**Data brief: work function and density of states near the Fermi level of films that contain yttrium**

The table lists the work function and density of states near the Fermi level of 7 films that contain yttrium, calculated with PBE in SIESTA 5.4.2. The calculations used structures relaxed beforehand with PBEsol.

```
crystal      crystal structure                     film  work function (eV)  DOS within 0.2 eV of the Fermi level (states/eV per atom)
LaYSb2(001)                  –  12 Å, La at the surface                 3.5                                                        0.2
YCuAs2(100)             P4/nmm                    7.7 Å                 3.9                                                        0.3
YNi2P2(100)             I4/mmm                    7.7 Å                 3.7                                                        0.5
YRh(110)             CsCl type                    9.6 Å                 3.0                                                        0.7
YMnSi(100)              P4/nmm                    9.7 Å                 3.1                                                        0.8
Y2In(10-10)           P6_3/mmc                    9.2 Å                 3.0                                                        0.9
YSc(11-20)             WC type                   13.8 Å                 2.2                                                        1.9
```

Of all entries, YSc(11-20) gave the highest density of states near the Fermi level (1.9 states/eV per atom) and LaYSb2(001) the lowest (0.2 states/eV per atom). Crystals with a larger work function mostly had a lower density of states near the Fermi level. YCuAs2(100) and LaYSb2(001) went against this tendency. YCuAs2(100) had the larger work function (3.9 eV against 3.5 eV), yet its density of states near the Fermi level (0.3 states/eV per atom) was higher than that of LaYSb2(001) (0.2 states/eV per atom).